## Data set of crystals of space group P4/nmm that contain oxygen with mean nearest-neighbour distance and density

Listed below are the mean nearest-neighbour distance and density of 14 crystals of space group P4/nmm that contain oxygen, as calculated with MACE-MPA-0+D3(BJ) in MACE. Unlike the other columns, the mean atomic mass was not calculated but taken from the formula.

<table>
<tr><th>crystal</th><th>mean atomic mass (u)</th><th>mean nearest-neighbour distance (Å)</th><th>density (g/cm³)</th></tr>
<tr><td>Na2AlH4ClO4</td><td>14.70</td><td>1.391</td><td>2.071</td></tr>
<tr><td>NaLiO</td><td>15.31</td><td>2.098</td><td>2.605</td></tr>
<tr><td>NbAsO5</td><td>35.40</td><td>1.730</td><td>4.358</td></tr>
<tr><td>KLaTiO4</td><td>41.41</td><td>2.118</td><td>4.834</td></tr>
<tr><td>Cd3SiO5</td><td>49.48</td><td>1.906</td><td>6.243</td></tr>
<tr><td>CeHfO4</td><td>63.77</td><td>2.255</td><td>8.814</td></tr>
<tr><td>CdSnO2</td><td>65.78</td><td>2.245</td><td>6.837</td></tr>
<tr><td>BiClO</td><td>86.81</td><td>2.576</td><td>7.759</td></tr>
<tr><td>SnPbO2</td><td>89.48</td><td>2.281</td><td>7.601</td></tr>
<tr><td>NdIO</td><td>95.71</td><td>2.699</td><td>6.467</td></tr>
<tr><td>Bi2S2O</td><td>99.62</td><td>2.511</td><td>7.684</td></tr>
<tr><td>BiBrO</td><td>101.63</td><td>2.616</td><td>8.178</td></tr>
<tr><td>LaBiSe2O</td><td>104.37</td><td>2.593</td><td>7.208</td></tr>
<tr><td>PbO</td><td>111.60</td><td>2.345</td><td>8.855</td></tr>
</table>

Crystals with a higher density mostly have a higher mean atomic mass as well, though the rule does not hold for every pair. One exception is CeHfO4: its density is higher than that of LaBiSe2O (8.814 g/cm³ against 7.208 g/cm³), yet its mean atomic mass is lower, at 63.77 u against 104.37 u. LaBiSe2O is the less dense of the two even though its atoms are heavier. The reason is that they take up more room, with a volume per atom of 24.0 Å³ against 12.0 Å³ for CeHfO4. Of all entries, PbO has the highest density (8.855 g/cm³) and Na2AlH4ClO4 the lowest (2.071 g/cm³).